For 6 crystals of space group Immm, we collect here the maximum atomic spin moment, density of states near the Fermi level and degree of spin polarisation near the Fermi level as obtained from PBE calculations carried out in FLEUR.

```
crystal   max. spin moment of an atom (μB)  DOS within 0.2 eV of the Fermi level (states/eV per atom)  degree of spin polarisation (%)
Fe2Ni5                                2.72                                                      1.027                            68.03
Co3Cu2                                1.69                                                      1.044                            68.21
AlCo3                                 1.61                                                      0.976                            59.40
Hf3V2N5                               1.43                                                      0.485                            32.32
Fe2MoB4                               0.77                                                      0.531                            63.62
Hf2TiSe6                              0.58                                                      0.531                            62.57
```

On the whole, the density of states near the Fermi level is higher where the degree of spin polarisation near the Fermi level is higher, although the trend is not strict. An example of an exception is provided by Fe2MoB4 and AlCo3. The degree of spin polarisation near the Fermi level is higher for Fe2MoB4 (63.62 %) than for AlCo3 (59.40 %), but the density of states near the Fermi level is lower for Fe2MoB4, at 0.531 states/eV per atom against 0.976 states/eV per atom. At one end of the range stands Co3Cu2, with a density of states near the Fermi level of 1.044 states/eV per atom, and at the other Hf3V2N5, with 0.485 states/eV per atom.